The maximum lasting d-shell moment, maximum instantaneous d-shell moment and Sommerfeld coefficient of crystals of space group R-3m

Calculations with PBEsol+DMFT in w2dynamics 1.1.5 on the bands of Quantum ESPRESSO 7.5 yield the maximum lasting d-shell moment, maximum instantaneous d-shell moment and Sommerfeld coefficient for 10 crystals of space group R-3m. These values make up the table. The structures used here come from an earlier relaxation with r2SCAN. The calculations assume a paramagnet at 600 K. The formula alone fixes the mean atomic mass listed in the table.

| crystal | mean atomic mass (u) | max. lasting moment of a d shell (μB) | max. instantaneous moment of a d shell (μB) | Sommerfeld coefficient γ (mJ/(K²·mol of atoms)) |
|---|---|---|---|---|
| TiNiSi4 | 36.48 | 0.14 | 1.649 | 0.94 |
| MoB2 | 39.19 | 0.08 | 1.720 | 0.79 |
| ScNbC2 | 40.47 | 0.06 | 1.627 | 0.36 |
| AlNi | 42.84 | 0.04 | 0.960 | 1.01 |
| Mn5Si2 | 47.27 | 1.70 | 2.523 | 13.74 |
| Ni2PtSi4 | 60.69 | 0.00 | 0.970 | 0.64 |
| Ti3Mo2 | 67.10 | 0.17 | 1.745 | 3.63 |
| NiIr | 125.46 | 0.17 | 1.045 | 5.06 |
| TaNb | 136.93 | 0.00 | 1.724 | 2.06 |
| RhIr | 147.56 | 0.11 | 1.292 | 3.08 |

The Sommerfeld coefficient and the maximum lasting d-shell moment mostly rise together in this table. TaNb and MoB2 form an exception. The Sommerfeld coefficient of TaNb (2.06 mJ/(K²·mol of atoms)) is larger than that of MoB2 (0.79 mJ/(K²·mol of atoms)). Even so, the maximum lasting d-shell moment of TaNb (0.00 μB) is smaller than that of MoB2 (0.08 μB). Averaged over the 3 crystals that contain silicon, the maximum lasting d-shell moment is 0.61 μB. For the remaining crystals the mean is 0.09 μB.